**Calculated maximum atomic spin moments of crystals that contain manganese**

Calculations with HSE06 in the unnamed code gave the maximum atomic spin moments shown here. The set covers 15 crystals that contain manganese. Geometry relaxation was done separately, using PBEsol. Mean atomic mass comes from the formula, not from the calculations.

```
crystal             mean atomic mass (u)  max. spin moment of an atom (μB)
Mn2TeSe (C222)                      79.1                             4.263
Mn3Ga (P6_3/mmc)                    58.6                             3.399
MnNi3 (Cu3Au type)                  57.8                             3.839
Mn2SiGe (P2_1)                      52.6                             2.792
MnAlGe (P4/nmm)                     51.5                             3.368
Sr3MnN3 (P6_3/m)                    51.4                             1.557
Mn3Si (P6_3/mmc)                    48.2                             3.281
MgMnSeS (R3m)                       47.6                             4.442
LaYMn2O6 (P-3m1)                    43.4                             3.233
Mn2NiS4 (C2/m)                      42.4                             3.331
MnZnO3 (R32)                        33.7                             2.572
MnCuF4 (Cmmm)                       32.4                             4.033
Mn2O3 (R-3c)                        31.6                             1.704
K2MnCoF6 (P4/mmm)                   30.6                             4.190
LiMn2O3 (C2/c)                      27.5                             4.079
```

Sorting by maximum atomic spin moment does not sort the mean atomic mass in any clear way. Top of the range in maximum atomic spin moment: MgMnSeS, 4.442 μB. Bottom: Sr3MnN3, 1.557 μB. Mn2TeSe and K2MnCoF6 nearly match in maximum atomic spin moment (4.263 μB, 4.190 μB). In mean atomic mass they are well apart (79.1 u, 30.6 u).